## Computed density and volume per atom for a set of crystals that contain arsenic

Using CP2K at the PBE+D3 level, the density and volume per atom were computed for 19 crystals that contain arsenic, and the table below reports them. Unlike the other columns, the mean atomic mass comes from the formula of each crystal rather than from the calculations.

```json
[
  {"crystal": "Cs4As3Cl3", "structure": "Cm", "mean atomic mass (u)": 86.3, "density (g/cm³)": 3.3, "volume per atom (Å³)": 43.79},
  {"crystal": "GaIn2Sb2As", "structure": "Imm2", "mean atomic mass (u)": 103.0, "density (g/cm³)": 5.4, "volume per atom (Å³)": 31.41},
  {"crystal": "Al2In4Sb3As3", "structure": "P3m1", "mean atomic mass (u)": 91.9, "density (g/cm³)": 5.0, "volume per atom (Å³)": 30.40},
  {"crystal": "GaIn3SbAs3", "structure": "Pmm2", "mean atomic mass (u)": 95.1, "density (g/cm³)": 5.4, "volume per atom (Å³)": 29.16},
  {"crystal": "In2AsP", "structure": "P3m1", "mean atomic mass (u)": 83.9, "density (g/cm³)": 5.0, "volume per atom (Å³)": 27.64},
  {"crystal": "In3AsP2", "structure": "Imm2", "mean atomic mass (u)": 80.2, "density (g/cm³)": 4.9, "volume per atom (Å³)": 27.02},
  {"crystal": "Al3Ga4BiAs6", "structure": "I-4m2", "mean atomic mass (u)": 72.7, "density (g/cm³)": 4.9, "volume per atom (Å³)": 24.60},
  {"crystal": "Al2In4AsP5", "structure": "Pm", "mean atomic mass (u)": 61.9, "density (g/cm³)": 4.2, "volume per atom (Å³)": 24.51},
  {"crystal": "Ga4InAs5", "structure": "R3m", "mean atomic mass (u)": 76.8, "density (g/cm³)": 5.2, "volume per atom (Å³)": 24.48},
  {"crystal": "NaAlHg2As2", "structure": "Ibam", "mean atomic mass (u)": 100.2, "density (g/cm³)": 6.8, "volume per atom (Å³)": 24.34},
  {"crystal": "InAs", "structure": "Cmcm", "mean atomic mass (u)": 94.9, "density (g/cm³)": 6.5, "volume per atom (Å³)": 24.07},
  {"crystal": "Ga4In2As5N", "structure": "Cm", "mean atomic mass (u)": 74.8, "density (g/cm³)": 5.4, "volume per atom (Å³)": 22.89},
  {"crystal": "AlB5As6", "structure": "Amm2", "mean atomic mass (u)": 44.2, "density (g/cm³)": 3.7, "volume per atom (Å³)": 19.64},
  {"crystal": "Zn4As2S", "structure": "P4/mmm", "mean atomic mass (u)": 63.3, "density (g/cm³)": 5.4, "volume per atom (Å³)": 19.32},
  {"crystal": "Ga3As2N", "structure": "Imm2", "mean atomic mass (u)": 62.2, "density (g/cm³)": 5.5, "volume per atom (Å³)": 18.86},
  {"crystal": "GaBAs2", "structure": "R3m", "mean atomic mass (u)": 57.6, "density (g/cm³)": 5.2, "volume per atom (Å³)": 18.44},
  {"crystal": "Ga2AsN", "structure": "P3m1", "mean atomic mass (u)": 57.1, "density (g/cm³)": 5.5, "volume per atom (Å³)": 17.13},
  {"crystal": "AlGa3As2N2", "structure": "Cmm2", "mean atomic mass (u)": 51.8, "density (g/cm³)": 5.2, "volume per atom (Å³)": 16.64},
  {"crystal": "AsPF10", "structure": "P-1", "mean atomic mass (u)": 24.7, "density (g/cm³)": 3.0, "volume per atom (Å³)": 13.53}
]
```

Comparing the columns shows that a larger volume per atom mostly accompanies a higher mean atomic mass, even if the pattern has exceptions. One exception is NaAlHg2As2 compared with In2AsP. Although the mean atomic mass of NaAlHg2As2 is higher, at 100.2 u against 83.9 u, its volume per atom of 24.34 Å³ is smaller than the 27.64 Å³ of In2AsP.